**Computed bulk modulus, maximum zone-centre phonon frequency without LO shift and Debye temperature for crystals of space group C2/m**

In UPET 0.3.1, with PET-MAD-S 1.6, the bulk modulus, maximum zone-centre phonon frequency without LO shift and Debye temperature were calculated for 10 crystals of space group C2/m, and the table reports the results.

```
crystal    bulk modulus (GPa)  max. phonon at Γ, no LO shift (cm⁻¹)  elastic Debye temperature (K)
Na6ZnCd2                15.47                                   195                          170.5
Ba4P2ClF                28.58                                   242                          197.1
Ag3SbTe4                41.60                                   160                          143.5
NaCu3S2                 49.11                                   314                          251.0
YScInN3                173.95                                   624                          596.8
GaCo2CuO4              178.45                                   664                          569.1
Ga2In3N5               205.58                                   598                          517.7
Hf2Ta3C5               242.48                                   613                          480.4
Nb3CN2                 257.91                                   615                          590.2
TaMo5N6                282.33                                   539                          602.7
```

At 282.33 GPa, the bulk modulus of TaMo5N6 is the highest in the set. That of Na6ZnCd2, 15.47 GPa, is the lowest. Where the bulk modulus is higher, the Debye temperature is usually higher too. With a bulk modulus of 242.48 GPa, Hf2Ta3C5 exceeds YScInN3 (173.95 GPa) in this respect, yet the Debye temperature of Hf2Ta3C5, 480.4 K, is lower than that of YScInN3, 596.8 K.